This table brings together 7 crystals of space group P-3m1 and reports their effective electron mass and volume per atom, which we compute with r2SCAN in the unnamed plane-wave code. Unlike the other columns, the mean atomic mass needs no calculation, since the formula fixes it.

```
crystal     mean atomic mass (u)  electron mass (mₑ)  volume per atom (Å³)
HfGeO4                        53                 0.5                25.024
Sr2MgS3                       49                 0.4                24.022
Ba2CaZr3O9                    49                 0.5                14.551
Cs2V2I3Br3                    99                 1.5                37.114
ScAlInN3                      38                 0.6                10.762
HfSnO4                        60                 0.5                29.355
HfSiO4                        45                 0.8                22.206
```

The effective electron mass and the volume per atom show no clear relation in this table.